## Band gap and ionisation energy across films that contain nitrogen

The table below lists band gap and ionisation energy for 10 films that contain nitrogen. All values were calculated with HSE06 in the unnamed plane-wave code. Before these calculations, the structures were relaxed with PBEsol.

| crystal | crystal structure | film | band gap (eV) | ionisation energy (eV) |
|---|---|---|---|---|
| Sr10N5Cl2F3(001) | – | 13 Å, Cl at the surface | 2.20 | 3.64 |
| GaAlN2(110) | – | 8 Å, Al at the surface | 2.15 | 4.82 |
| Sr10Br2N5F3(001) | – | 13 Å, Br at the surface | 2.11 | 4.29 |
| Sr10H2N5F3(001) | – | 13 Å, H at the surface | 1.94 | 3.01 |
| B2PN(11-20) | P3m1 | 7.2 Å | 1.83 | 5.31 |
| Sc2GaInN4(010) | P2_1/m | 7.9 Å | 1.62 | 4.45 |
| GaAgBrN(11-20) | R3m | 10.0 Å | 1.58 | 6.95 |
| GaIn3N4(11-20) | R3m | 6.9 Å | 1.57 | 5.91 |
| In2PN(110) | Pmc2_1 | 16.6 Å | 1.03 | 5.63 |
| GaIn3AsN3(11-20) | P3m1 | 5.4 Å | 0.64 | 5.06 |

Band gap and ionisation energy mostly move in opposite directions. Where the band gap is larger, the ionisation energy is usually lower. Compare GaAgBrN(11-20) with GaIn3AsN3(11-20). GaAgBrN(11-20) has the larger band gap of the two, 1.58 eV against 0.64 eV. Its ionisation energy is still higher, 6.95 eV against 5.06 eV. Another exception is GaAlN2(110) compared with Sr10H2N5F3(001). GaAlN2(110) has the larger band gap, at 2.15 eV against 1.94 eV. Its ionisation energy is nonetheless higher, at 4.82 eV against 3.01 eV for Sr10H2N5F3(001).